The electron affinity, minimum direct gap, mean nearest-neighbour distance and ionisation energy of 9 films with (110) faces follow, all computed in CP2K with PBE.

| crystal | crystal structure | film | electron affinity (eV) | minimum direct gap (eV) | mean nearest-neighbour distance (Å) | ionisation energy (eV) |
|---|---|---|---|---|---|---|
| SrTe(110) | rock salt | 9.4 Å | 2.206 | 1.5 | 3.23 | 3.7 |
| InSb(110) | zinc blende | 11.7 Å | 3.960 | 0.5 | 2.87 | 4.5 |
| GePb(110) | zinc blende | 4.6 Å | 4.143 | 0.8 | 2.79 | 4.5 |
| InN(110) | – | 11 Å, In at the surface | 4.873 | 0.4 | 2.15 | 5.3 |
| BP(110) | zinc blende | 9.5 Å | 5.058 | 1.5 | 1.93 | 5.6 |
| SiO2(110) | C222_1 | 13.1 Å | 4.594 | 2.0 | 1.59 | 6.6 |
| Cd2As2O7(110) | C2/m | 5.6 Å | 5.627 | 2.0 | 1.82 | 7.5 |
| HfO2(110) | P4_2/mnm | 6.9 Å | 3.467 | 4.0 | 1.98 | 7.5 |
| SnO2(110) | I-42d | 10.3 Å | 6.253 | 1.7 | 1.99 | 8.0 |

Across the table, mean nearest-neighbour distances and ionisation energies mostly move in opposite directions. Not every pair follows the rule. The mean nearest-neighbour distance of SnO2(110) is larger than that of SiO2(110), 1.99 Å against 1.59 Å, yet its ionisation energy, 8.0 eV, is higher than that of SiO2(110), 6.6 eV.